This table holds calculated values of the Fermi velocities for 8 crystals that contain selenium. The calculations were done in CP2K 2026.2 at the PBE level. The mean atomic mass is not a calculated result. It follows directly from the chemical formula.

```json
[
  {"crystal": "ZnCdSe2 (R-3m)", "mean atomic mass (u)": 83.93, "mean Fermi velocity (×10⁵ m/s)": 4.082},
  {"crystal": "ZnSe (rock salt)", "mean atomic mass (u)": 72.18, "mean Fermi velocity (×10⁵ m/s)": 4.647},
  {"crystal": "ZnHgSe2 (R-3m)", "mean atomic mass (u)": 105.98, "mean Fermi velocity (×10⁵ m/s)": 4.714},
  {"crystal": "NiPtSe2 (P-3m1)", "mean atomic mass (u)": 102.93, "mean Fermi velocity (×10⁵ m/s)": 4.050},
  {"crystal": "ZrSe2 (fluorite)", "mean atomic mass (u)": 83.06, "mean Fermi velocity (×10⁵ m/s)": 3.331},
  {"crystal": "AlAuSe2 (P3m1)", "mean atomic mass (u)": 95.47, "mean Fermi velocity (×10⁵ m/s)": 2.798},
  {"crystal": "Ti2SeS (Imm2)", "mean atomic mass (u)": 51.69, "mean Fermi velocity (×10⁵ m/s)": 2.142},
  {"crystal": "ZnSnSeS (P4/mmm)", "mean atomic mass (u)": 73.78, "mean Fermi velocity (×10⁵ m/s)": 8.154}
]
```

For this set of crystals, the mean atomic mass and the Fermi velocity vary without any clear link between them. ZnSnSeS has the highest Fermi velocity of the table, 8.154 ×10⁵ m/s. At the other end is Ti2SeS, with 2.142 ×10⁵ m/s. Averaged over the 4 crystals that contain zinc, the Fermi velocity is 5.399 ×10⁵ m/s, compared with 3.080 ×10⁵ m/s for the remaining crystals.